Each of the 12 crystals of space group P-43m that contain phosphorus in the table was calculated with PBEsol in VASP 6.6.1, and the table gives the resulting transverse speed of sound and effective electron mass.

```
crystal	transverse speed of sound (km/s)	electron mass (mₑ)
In4AsP3	2.483	0.03
Li4Mg4As3P	3.736	0.29
B4As3P	5.342	0.30
Li4Zn4AsP3	3.594	0.29
Ga4As3P	3.004	0.05
Li4Zn4SbP3	3.285	0.12
In3BP4	2.948	0.28
AlGa3P4	3.711	0.32
KSrIn3P4	1.518	0.07
SrLiIn3P4	1.826	0.05
Al3InP4	3.674	0.46
Al4AsP3	4.028	0.29
```

Of all the entries, B4As3P reaches the highest transverse speed of sound and KSrIn3P4 the lowest, with 5.342 km/s and 1.518 km/s respectively. On the whole, transverse speed of sound and effective electron mass rise together in this table: where the transverse speed of sound is higher, the effective electron mass is mostly larger too.

The comparison of Al4AsP3 with Al3InP4 runs against the tendency: the transverse speed of sound of Al4AsP3 is higher (4.028 km/s against 3.674 km/s), whereas its effective electron mass is smaller (0.29 mₑ against 0.46 mₑ). Among the 5 crystals that contain indium, the transverse speed of sound averages 2.490 km/s. For the remaining crystals, the average is 3.814 km/s. Although the transverse speed of sound of Ga4As3P (3.004 km/s) is close to that of In3BP4 (2.948 km/s), the two differ noticeably in effective electron mass, with 0.05 mₑ against 0.28 mₑ.